# Crystals that contain tungsten compared by longitudinal speed of sound, density, Poisson's ratio and mean nearest-neighbour distance

Calculations with PET-MAD-S 1.6 in UPET give the longitudinal speed of sound, density, Poisson's ratio and mean nearest-neighbour distance of the 9 crystals that contain tungsten collected in the table.

| crystal | structure | longitudinal speed of sound (km/s) | density (g/cm³) | Poisson's ratio | mean nearest-neighbour distance (Å) |
|---|---|---|---|---|---|
| CaWO4 | I4_1/amd | 4.768 | 5.3 | 0.3312 | 1.87 |
| Al4CuW | Cmme | 4.597 | 6.1 | 0.4004 | 2.57 |
| VWSi2C4 | P3m1 | 7.602 | 6.3 | 0.3057 | 1.91 |
| HfWO4 | P2_1 | 5.415 | 10.9 | 0.3100 | 2.03 |
| TiWN2 | Pmm2 | 7.261 | 10.9 | 0.1942 | 2.15 |
| TaWGe4 | P4/mmm | 5.340 | 11.7 | 0.1625 | 2.72 |
| RuWMo2 | Heusler | 4.746 | 13.0 | 0.3628 | 2.71 |
| AgRu5WMo | Amm2 | 5.571 | 13.0 | 0.2991 | 2.66 |
| TiTa2W2C5 | I4/mmm | 6.272 | 13.1 | 0.2605 | 2.16 |

The highest Poisson's ratio in the table belongs to Al4CuW, at 0.4004, and the lowest to TaWGe4, at 0.1625. There is a tendency for Poisson's ratio and longitudinal speed of sound to run in opposite directions: a higher Poisson's ratio generally comes with a lower longitudinal speed of sound. Not every pair fits, however. For VWSi2C4 and TaWGe4 the Poisson's ratio is 0.3057 and 0.1625, and the longitudinal speed of sound is 7.602 km/s and 5.340 km/s, so the higher Poisson's ratio here goes with the higher longitudinal speed of sound.